The table below lists the distance to the site's neighbours and change in volume per atom of 9 point defects in crystals that contain tantalum, calculated with PBE in Quantum ESPRESSO.

```json
[
  {"crystal": "Ta3AlC2", "crystal structure": "P6_3/mmc", "defect": "12.5% Zn", "mean distance to neighbours (Å)": 2.98, "change in volume (%)": 0.018},
  {"crystal": "TaMo5", "crystal structure": "Cmmm", "defect": "10% Pb", "mean distance to neighbours (Å)": 2.84, "change in volume (%)": 3.847},
  {"crystal": "TaW2", "crystal structure": "P-3m1", "defect": "Re-doped, cell of 27 atoms", "mean distance to neighbours (Å)": 2.76, "change in volume (%)": -0.733},
  {"crystal": "TaNb3N4", "crystal structure": "P-6m2", "defect": "Hf-doped, cell of 32 atoms", "mean distance to neighbours (Å)": 2.27, "change in volume (%)": 0.550},
  {"crystal": "Ta4NbVC4", "crystal structure": "C2/m", "defect": "25% Zr", "mean distance to neighbours (Å)": 2.26, "change in volume (%)": 3.101},
  {"crystal": "Y2TaNbO8", "crystal structure": "C2", "defect": "Hf-doped, cell of 24 atoms", "mean distance to neighbours (Å)": 2.24, "change in volume (%)": -2.975},
  {"crystal": "Ta2Nb3N5", "crystal structure": "Amm2", "defect": "20% C", "mean distance to neighbours (Å)": 2.24, "change in volume (%)": 0.956},
  {"crystal": "TaNb3C2", "crystal structure": "P3m1", "defect": "O-doped, cell of 24 atoms", "mean distance to neighbours (Å)": 2.23, "change in volume (%)": -0.356},
  {"crystal": "Ta2NbVC2", "crystal structure": "P3m1", "defect": "16.7% Ti", "mean distance to neighbours (Å)": 2.15, "change in volume (%)": 0.537}
]
```

Of all entries, TaMo5 with 10% Pb has the largest change in volume per atom (3.847 %), while Hf-doped Y2TaNbO8 has the smallest (−2.975 %). In this table, the change in volume per atom and the distance to the site's neighbours show no clear relation.